For each of the 8 films that contain nitrogen below, the work function and density of states near the Fermi level were calculated with r2SCAN, using VASP 6.6.1. These calculations start from structures that had already been relaxed with PBEsol.

| crystal | crystal structure | film | work function (eV) | DOS within 0.2 eV of the Fermi level (states/eV per atom) |
|---|---|---|---|---|
| ZrTi2CN2(11-20) | P3m1 | 9.3 Å | 3.1 | 0.42 |
| Ti3CN2(001) | Immm | 18.0 Å | 2.8 | 0.36 |
| Zr2N(001) | rutile | 8.2 Å | 3.0 | 0.77 |
| Zr3Hf3SiC2N3(010) | Cm | 5.0 Å | 3.2 | 0.35 |
| TiNb3CN3(11-20) | R3m | 4.6 Å | 3.8 | 0.58 |
| HfN(10-10) | NiAs type | 10.8 Å | 4.0 | 0.35 |
| ZrNbCN(110) | P4/mmm | 6.7 Å | 2.8 | 0.41 |
| Zr5C2N3(100) | C2/m | 7.3 Å | 2.5 | 0.26 |

Within this set, the density of states near the Fermi level and the work function vary largely independently of each other.